Here you find 11 crystals of space group P4/mmm with their density and volume per atom, all calculated with PBE using VASP 6.6.1.

| crystal | density (g/cm³) | volume per atom (Å³) |
|---|---|---|
| MnFe3 | 8.23 | 11.2 |
| SrCaTi2O6 | 4.42 | 12.0 |
| Fe4Co3Pt | 10.14 | 12.2 |
| BaYCu2O5 | 6.28 | 12.7 |
| Al5CuWMo | 6.72 | 14.8 |
| Ca3BN3 | 2.76 | 14.9 |
| NiPdSi4 | 5.16 | 14.9 |
| InAg2Au | 11.52 | 19.0 |
| BaSrO2 | 5.32 | 20.1 |
| Y2InPdGe4 | 7.05 | 20.3 |
| BaGa4Au3 | 9.36 | 22.3 |

I find no clear connection between density and volume per atom among these crystals. Mean atomic mass in u, divided by volume per atom in Å³, and multiplied by 1.6605: that is the density in g/cm³. I split the table into the 3 crystals that contain oxygen and the remaining ones. Their mean densities are 5.34 g/cm³ and 7.62 g/cm³.